**Computed volume per atom, density and band gap for a set of crystals that contain gallium**

The following table holds results for 6 crystals that contain gallium, namely their volume per atom, density and band gap. These were computed with PBEsol in VASP. The mean atomic mass follows from the formula of each crystal, so it is known before any calculation is run.

| crystal | volume per atom (Å³) | density (g/cm³) | mean atomic mass (u) | band gap (eV) |
|---|---|---|---|---|
| YGaN2 (R-3m) | 11.80 | 6.56 | 46.7 | 1.44 |
| YScGaAu (P4_2/mmc) | 20.57 | 8.09 | 100.1 | 0.00 |
| Li3GaIn2O6 (C2/m) | 10.26 | 5.61 | 34.7 | 2.65 |
| AlGaSb3As (Imm2) | 28.79 | 5.16 | 89.5 | 0.00 |
| KGaTe2 (I-42d) | 35.21 | 4.29 | 91.0 | 1.31 |
| Al2GaCo2 (P3m1) | 13.25 | 6.06 | 48.3 | 0.00 |

The mean atomic mass mostly runs against the band gap, so that a larger band gap tends to come with a lower mean atomic mass. One exception is KGaTe2 compared with Al2GaCo2: its band gap is larger, 1.31 eV against 0.00 eV, but its mean atomic mass of 91.0 u is higher than the 48.3 u of Al2GaCo2. The calculations describe the crystals as given, but they do not establish that all of them can be made. Some have so far existed only on paper.